**Crystals of space group Cc compared by net spin moment per atom and band gap on the k-point mesh**

Collected here are 12 crystals of space group Cc together with their net spin moment per atom and band gap on the k-point mesh, as calculated in VASP 6.6.1 with r2SCAN. All structures had been relaxed with PBE+U before the properties were calculated with a different method. Zero stands for any gap under 0.1 eV. The mean atomic mass listed here follows from the formula and is not an outcome of the calculations.

```
crystal     net moment per atom (μB)  mean atomic mass (u)  gap on the k-point mesh (eV)
Cs2MnP2O7                      0.000                  41.2                          3.12
Li4NiSi2O7                     0.143                  18.2                          1.92
VAs3O9                         0.000                  32.3                          1.16
CrCd2P2O9                      0.143                  34.5                          0.74
FeAg4O3                        0.000                  66.9                          0.53
MnCr4O7                        0.000                  31.2                          0.46
Cr3Sn2O9                       0.286                  38.4                          0.43
Li2V3SnO8                      0.357                  29.5                          0.43
CaV2GeO6                       0.400                  31.1                          0.33
Ba2CrOF6                       0.200                  45.7                          0.33
SrLuFe4O7                      0.077                  46.0                          0.29
Ca2MnGaO5                      0.444                  31.6                          0.00
```

On the whole, the band gap on the k-point mesh is smaller where the net spin moment per atom is larger, although the rule is not strict. One exception is Li4NiSi2O7, which has a larger net spin moment per atom than MnCr4O7 (0.143 μB against 0.000 μB) but a larger band gap on the k-point mesh (1.92 eV against 0.46 eV). It should be kept in mind that such calculations do not establish that all of these crystals can be prepared, since some of them exist only on paper.